Table: formation energy and lattice parameter a for crystals of space group P-4m2 that contain antimony

The formation energy and lattice parameter a of 7 crystals of space group P-4m2 that contain antimony follow, all computed in Quantum ESPRESSO with LDA.

```json
[
  {"crystal": "Al2SbAs", "formation energy (eV/atom)": -0.283, "a (Å)": 4.150},
  {"crystal": "Ga2SbAs", "formation energy (eV/atom)": -0.194, "a (Å)": 4.127},
  {"crystal": "In2SbAs", "formation energy (eV/atom)": -0.125, "a (Å)": 4.419},
  {"crystal": "GaInSb2", "formation energy (eV/atom)": -0.089, "a (Å)": 4.411},
  {"crystal": "Al2BiSb", "formation energy (eV/atom)": -0.037, "a (Å)": 4.378},
  {"crystal": "In2BiSb", "formation energy (eV/atom)": -0.018, "a (Å)": 4.626},
  {"crystal": "Tl2BiSb", "formation energy (eV/atom)": 0.201, "a (Å)": 4.719}
]
```

Of all entries, Ga2SbAs shows the smallest lattice parameter a, 4.127 Å, and Tl2BiSb the largest lattice parameter a, 4.719 Å. As a rule, where the lattice parameter a is larger, the formation energy is higher too.

Compare In2SbAs with Al2BiSb: the lattice parameter a of In2SbAs is larger at 4.419 Å (against 4.378 Å), but its formation energy of −0.125 eV/atom is lower than the −0.037 eV/atom of Al2BiSb. Of the crystals listed, 3 contain arsenic. Their mean lattice parameter a is 4.232 Å, that of the others 4.534 Å.